Crystals of space group P4/mmm that contain molybdenum compared by volume per atom and transverse speed of sound

This table gives the volume per atom and transverse speed of sound of 9 crystals of space group P4/mmm that contain molybdenum. The figures were calculated, using MACE-MPA-0 within MACE 0.3.16.

| crystal | volume per atom (Å³) | transverse speed of sound (km/s) |
|---|---|---|
| Cr5Mo3 | 13.4 | 3.5 |
| Al5CuWMo | 14.3 | 3.3 |
| Al2RhMo | 14.0 | 3.2 |
| NiMo | 13.4 | 2.9 |
| V5Mo3 | 14.3 | 2.6 |
| NbMo | 16.9 | 2.6 |
| TaAlW4Mo2 | 16.0 | 2.5 |
| Nb5Mo3 | 17.2 | 2.3 |
| Ta5Mo3 | 17.2 | 2.2 |

There is a tendency, rather than a strict rule, for a larger volume per atom to accompany a lower transverse speed of sound. The trend does not hold for Al5CuWMo and NiMo. Although the volume per atom of Al5CuWMo is larger (14.3 Å³ against 13.4 Å³), its transverse speed of sound of 3.3 km/s is higher than the 2.9 km/s of NiMo.